Below you will find 12 crystals that contain silver. Their elastic constant C12 and elastic constant C33 were computed with PBE in VASP.

```
crystal             C12 (GPa)  C33 (GPa)
Ag2Cl (CdI2 type)        36.5        128
Co2Ag (CdI2 type)       111.4        238
Li2Ag (R3m)              33.1         53
AgAu (R-3m)              97.7        172
SrCoAgAs2 (P4/nmm)       49.1        130
Ag2Sn3 (P-3m1)           56.5         60
LiAgO (I4/mmm)           68.7         90
Ag2SnAs2S6 (P-3)         35.9          5
KTaAg2S4 (I-42m)         40.4         28
CuAgBr2 (P3m1)           26.4         59
AlAgPtIr (P4mm)          80.3        171
CoAg (P4/nmm)            76.1        148
```

If you compare pairs of crystals, the one with the higher elastic constant C33 mostly also has the higher elastic constant C12. The tendency does not hold for Ag2Cl and Ag2Sn3. The elastic constant C33 of Ag2Cl is 128 GPa and that of Ag2Sn3 is 60 GPa, but the elastic constant C12 of Ag2Cl (36.5 GPa) is lower than that of Ag2Sn3 (56.5 GPa).

The 3 crystals that contain cobalt have a mean elastic constant C12 of 78.9 GPa. For the others the mean is 52.8 GPa. The highest elastic constant C12 in the table belongs to Co2Ag (111.4 GPa). The lowest elastic constant C12 belongs to CuAgBr2 (26.4 GPa).